Calculations with PBE+D3(BJ) in VASP provide the mean nearest-neighbour distance and minimum direct gap of the 9 single layers that contain selenium compiled below.

```
crystal,mean nearest-neighbour distance (Å),minimum direct gap (eV)
AsPTeSe2,2.51,0.45
Ga2In2TeSe3,2.55,1.12
Al6Te3Se2S,2.49,1.54
PtSe2,2.52,1.56
PtSnSeS3,2.45,1.61
W2Mo2Se3S5,2.43,1.71
Pt4SnSe10,2.53,1.09
WMo2Se3S3,2.44,1.66
ZrHfSe3S,2.61,0.55
```

The mean nearest-neighbour distance ranges from 2.43 Å for W2Mo2Se3S5 to 2.61 Å for ZrHfSe3S. Across the table, minimum direct gap and mean nearest-neighbour distance tend to run in opposite directions: crystals with a larger minimum direct gap mostly have a smaller mean nearest-neighbour distance. Comparing Ga2In2TeSe3 with AsPTeSe2 gives a counterexample. The minimum direct gap of Ga2In2TeSe3 (1.12 eV) exceeds that of AsPTeSe2 (0.45 eV), while the mean nearest-neighbour distance of Ga2In2TeSe3 (2.55 Å) is larger than that of AsPTeSe2 (2.51 Å).